For 17 crystals that contain nitrogen, the band gap, Poisson's ratio, longitudinal speed of sound and Debye temperature were calculated with optB86b-vdW, using VASP. The results are collected in the table that follows.

```
crystal    structure  band gap (eV)  Poisson's ratio  longitudinal speed of sound (km/s)  elastic Debye temperature (K)
CrN           I4/mmm            0.0             0.27                               8.585                         776.58
In4PN3         P-43m            0.0             0.33                               5.068                         325.91
InN        rock salt            0.0             0.25                               6.007                         487.61
ScN        rock salt            0.0             0.19                               9.963                         901.57
Al4PN3         P-43m            0.0             0.27                               9.502                         760.53
InN      zinc blende            0.0             0.33                               5.359                         361.01
HfN        rock salt            0.0             0.26                               6.013                         503.84
YN         rock salt            0.2             0.20                               7.566                         625.46
Sc2AlN3        P-3m1            0.4             0.22                              10.035                         912.78
Sc2InN3        P-3m1            1.0             0.24                               7.888                         667.14
GaN      zinc blende            1.7             0.26                               7.293                         609.74
ScAlN2         P-4m2            2.1             0.34                               8.560                         604.52
ScN      zinc blende            2.4             0.36                               7.756                         492.78
Sc3AlN4        P-43m            2.5             0.36                               8.080                         536.31
ScAl3N4        P-43m            3.3             0.30                               9.377                         732.43
AlN      zinc blende            3.3             0.25                              10.588                         925.12
AlN        rock salt            4.6             0.17                              11.693                        1193.37
```

Read row by row, the table suggests that the longitudinal speed of sound mostly follows the Debye temperature upward. One departure from the rule concerns YN and Sc3AlN4. Although YN has the higher Debye temperature (625.46 K, compared with 536.31 K), its longitudinal speed of sound of 7.566 km/s is lower than the 8.080 km/s of Sc3AlN4.

The comparison of Sc2InN3 with ScAlN2 yields a further exception. Here Sc2InN3 shows the higher Debye temperature, 667.14 K against 604.52 K for ScAlN2, and still its longitudinal speed of sound is lower, namely 7.888 km/s rather than 8.560 km/s. Of all the entries, AlN (rock salt) shows the highest Debye temperature and In4PN3 the lowest: 1193.37 K against 325.91 K. In the series AlN (zinc blende) 925.12 K, GaN 609.74 K, InN (zinc blende) 361.01 K, only one element changes, moving down a group of the periodic table, and the Debye temperature falls at every step. Separating out the 4 crystals that contain indium gives an average Debye temperature of 460.42 K for this group and 736.54 K for all others.